**Computed density, volume per atom and band gap of crystals of space group R3m that contain oxygen**

Each of the 14 crystals of space group R3m that contain oxygen in the table has been treated with r2SCAN in the unnamed code, and the density, volume per atom and band gap given there are the results of these calculations.

| crystal | density (g/cm³) | volume per atom (Å³) | band gap (eV) |
|---|---|---|---|
| AlGaCO | 4.31 | 12.00 | 0.000 |
| Ga2CO | 5.64 | 12.33 | 0.000 |
| TiCuO2 | 5.92 | 10.06 | 0.000 |
| In4CdAs4O | 5.63 | 26.16 | 0.000 |
| HgO | 10.39 | 17.31 | 0.000 |
| CaZn3O4 | 4.77 | 13.06 | 1.471 |
| ZnAlGaO4 | 5.22 | 10.27 | 2.526 |
| BaSrTi2O6 | 5.54 | 12.49 | 2.633 |
| BaCaTi2O6 | 4.97 | 12.33 | 2.767 |
| BaMgTi2O6 | 4.68 | 12.53 | 3.000 |
| RbNbO3 | 5.48 | 13.72 | 3.047 |
| HfPbO3 | 10.01 | 14.40 | 3.536 |
| ScAlMgO4 | 3.54 | 10.75 | 5.074 |
| Ba3TaNbO8 | 5.95 | 17.46 | 5.255 |

Ordering the crystals by volume per atom does not bring any clear order into their values of band gap. The crystals Ga2CO and BaSrTi2O6 have nearly the same volume per atom (12.33 Å³ and 12.49 Å³), yet they differ clearly in band gap, with 0.000 eV and 2.633 eV. A clear trend appears in BaMgTi2O6 3.000 eV, BaCaTi2O6 2.767 eV, BaSrTi2O6 2.633 eV: with each step down the group, the band gap decreases.